## Computed values of band gap, density and volume per atom for crystals that contain sulfur

I used VASP with PBEsol to calculate the band gap, density and volume per atom of 11 crystals that contain sulfur. The table collects the results. The mean atomic mass is listed for reference and follows from the formula alone. Band gaps calculated with PBEsol are usually smaller than measured ones.

```
crystal,mean atomic mass (u),band gap (eV),density (g/cm³),volume per atom (Å³)
GeSnS4 (I-4),53.3,2.00,3.5,25.430
ZrS2 (Fd-3m),51.8,0.28,3.8,22.732
CuBS2 (I-42d),34.6,1.63,4.2,13.778
Zn2Cd5S7 (R3m),65.5,1.10,4.7,23.155
SnS2 (Pa-3),60.9,0.00,4.9,20.842
NaLiTa2S6 (R32),58.4,0.00,4.9,19.805
HfSnS4 (Pmmn),70.9,0.81,5.0,23.611
Ba2SO (Pnnm),80.7,2.02,5.1,26.291
PrCrS3 (cubic perovskite),57.8,0.00,5.1,18.782
Fe2S3 (R-3c),41.6,0.00,5.3,13.146
FeReS4 (P2/m),61.7,0.00,7.1,14.366
```

Where the band gap is larger, the volume per atom tends to be larger too. One deviation concerns CuBS2 and SnS2: with 1.63 eV against 0.00 eV, CuBS2 has the larger band gap, yet its volume per atom, 13.778 Å³, is smaller than the 20.842 Å³ of SnS2.